Young's modulus and Poisson's ratio in a set of crystals that contain cobalt

The following table gives calculated values for the Young's modulus and Poisson's ratio of 13 crystals that contain cobalt. All values come from MACE-MPA-0 calculations performed in MACE 0.3.16.

<table>
<tr><th>crystal</th><th>Young's modulus (GPa)</th><th>Poisson's ratio</th></tr>
<tr><td>CoTc3 (Cu3Au type)</td><td>339</td><td>0.314</td></tr>
<tr><td>Ta2NbAlCo8 (C2/m)</td><td>229</td><td>0.335</td></tr>
<tr><td>AlCoRuSn (P4mm)</td><td>210</td><td>0.298</td></tr>
<tr><td>CoCu (R-3m)</td><td>201</td><td>0.308</td></tr>
<tr><td>FeCo3 (Fm-3m)</td><td>195</td><td>0.334</td></tr>
<tr><td>CoCuPt (P3m1)</td><td>195</td><td>0.324</td></tr>
<tr><td>Co3NiCu4 (C2)</td><td>192</td><td>0.303</td></tr>
<tr><td>Co2AgMo (P4/mmm)</td><td>187</td><td>0.326</td></tr>
<tr><td>Fe3CoNiPd (Amm2)</td><td>168</td><td>0.324</td></tr>
<tr><td>CdCoO2 (Pmmm)</td><td>140</td><td>0.325</td></tr>
<tr><td>TaAlCo (Cmmm)</td><td>138</td><td>0.368</td></tr>
<tr><td>Mg2Co2N (P4/mmm)</td><td>118</td><td>0.318</td></tr>
<tr><td>Co2CuTe4 (spinel)</td><td>80</td><td>0.313</td></tr>
</table>

The Young's modulus and the Poisson's ratio show no evident connection across these crystals. At the upper end of the range of Poisson's ratios stands TaAlCo with 0.368, and at the lower end AlCoRuSn with 0.298.